Bulk modulus, elastic constant C33 and shear modulus of crystals that contain oxygen

The table below lists the bulk modulus, elastic constant C33 and shear modulus of 12 crystals that contain oxygen, calculated with MACE-MPA-0 in MACE 0.3.16.

| crystal | structure | bulk modulus (GPa) | C33 (GPa) | shear modulus (GPa) |
|---|---|---|---|---|
| Cs3PtO2 | P4_2/mnm | 25.75 | 25 | 8 |
| KLiBi2O6 | R3 | 62.75 | 106 | 37 |
| LiHgO | P4/mmm | 69.43 | 226 | 30 |
| MgZr4O8 | R-3m | 104.17 | 149 | 42 |
| Ba3Ru2O7 | I4/mmm | 111.68 | 187 | 47 |
| Zn5CdO6 | P3m1 | 117.94 | 197 | 34 |
| LuYO3 | P3m1 | 155.21 | 192 | 49 |
| LiCuPt2O6 | R32 | 159.18 | 162 | 48 |
| HfSi2PbO8 | I-4m2 | 182.32 | 425 | 77 |
| ZrSiO4 | I-4m2 | 184.49 | 315 | 65 |
| TiVO4 | P-42_1m | 193.08 | 378 | 86 |
| TaVO4 | P-42_1m | 198.56 | 379 | 90 |

On the whole, crystals with a higher shear modulus also tend to have a higher bulk modulus, although the trend is not without exceptions. MgZr4O8 is one case that doesn't fit. Its shear modulus of 42 GPa is higher than the 34 GPa of Zn5CdO6. Its bulk modulus of 104.17 GPa is lower than the 117.94 GPa of Zn5CdO6. The bulk modulus is highest for TaVO4, where it reaches 198.56 GPa, and lowest for Cs3PtO2, where it comes to 25.75 GPa. Whether all of these crystals can be made is not something calculations of this kind reveal, and some exist only on paper.